## Table of formation energy, minimum optical phonon frequency, maximum zone-centre phonon frequency without LO shift and mean nearest-neighbour distance for crystals of space group P6/mmm

The table below lists the formation energy, minimum optical phonon frequency, maximum zone-centre phonon frequency without LO shift and mean nearest-neighbour distance of 12 crystals of space group P6/mmm, all calculated with PBEsol in VASP 6.6.1.

| crystal | formation energy (eV/atom) | min. optical phonon at Γ (cm⁻¹) | max. phonon at Γ, no LO shift (cm⁻¹) | mean nearest-neighbour distance (Å) |
|---|---|---|---|---|
| ThCd2 | −0.20 | 68.77 | 149.58 | 3.05 |
| BaGa5 | −0.32 | 63.54 | 169.72 | 2.83 |
| ThZn2 | −0.27 | 109.60 | 194.67 | 2.78 |
| CaPt5 | −0.50 | 52.42 | 236.59 | 2.73 |
| ZrAl2 | −0.45 | 141.84 | 409.39 | 2.69 |
| Al2Mo | −0.13 | −56.90 | 419.89 | 2.58 |
| LaCu5 | −0.13 | 30.47 | 247.97 | 2.57 |
| Li2Zn | −0.11 | −64.85 | 390.68 | 2.57 |
| TiCu2 | −0.12 | 84.60 | 248.30 | 2.45 |
| ScB2 | −0.89 | 427.54 | 768.28 | 2.04 |
| Li3N | −0.43 | −96.63 | 687.31 | 2.00 |
| MnB2 | −0.33 | 390.38 | 890.23 | 1.89 |

Here maximum zone-centre phonon frequency without LO shift and mean nearest-neighbour distance pull in opposite directions. Where the maximum zone-centre phonon frequency without LO shift is higher, the mean nearest-neighbour distance is usually smaller. The trend does not hold for Al2Mo and TiCu2. With 419.89 cm⁻¹ against 248.30 cm⁻¹, Al2Mo is the one whose maximum zone-centre phonon frequency without LO shift is higher, but its mean nearest-neighbour distance is larger (2.58 Å against 2.45 Å). The same thing happens with ZrAl2 and LaCu5. With 409.39 cm⁻¹, ZrAl2 has the higher maximum zone-centre phonon frequency without LO shift of the two (LaCu5 has 247.97 cm⁻¹), and still its mean nearest-neighbour distance is larger, at 2.69 Å against 2.57 Å for LaCu5. Of all the crystals here, ThCd2 has the largest mean nearest-neighbour distance (3.05 Å) and MnB2 the smallest (1.89 Å).

In the table of phonon frequencies, a negative value marks an imaginary frequency. When one shows up, the crystal is not stable in this particular structure.